For 10 crystals of space group P1, we calculated the density and band gap with PBEsol, using GPAW, and collect the results here.

```
crystal        density (g/cm³)  band gap (eV)
Li2AlInSeS3              3.136            2.6
Li4Mg2Sn2SeS7            2.838            2.3
Si3SnSe4S4               3.572            1.7
GaAlAs2                  4.452            0.9
Zn2CdHg2PbS6             6.911            0.7
Ge2Sn2TeSeS2             5.600            0.3
Ge2SnPbSe2S2             6.079            0.0
ZnCu2SnSe3S              5.506            0.0
GeSnTe3S                 5.316            0.0
Ru3OsGeSn3              11.773            0.0
```

On the whole, entries whose band gap is larger show a lower density. Despite a band gap of 0.7 eV, larger than the 0.0 eV of GeSnTe3S, Zn2CdHg2PbS6 has a density of 6.911 g/cm³, which is higher than the 5.316 g/cm³ of GeSnTe3S.

Mean density: 7.192 g/cm³ for the 4 crystals that contain germanium, 4.402 g/cm³ for the others. In this set, the density is highest for Ru3OsGeSn3 (11.773 g/cm³) and lowest for Li4Mg2Sn2SeS7 (2.838 g/cm³).

Band gaps calculated with PBEsol are usually smaller than measured ones.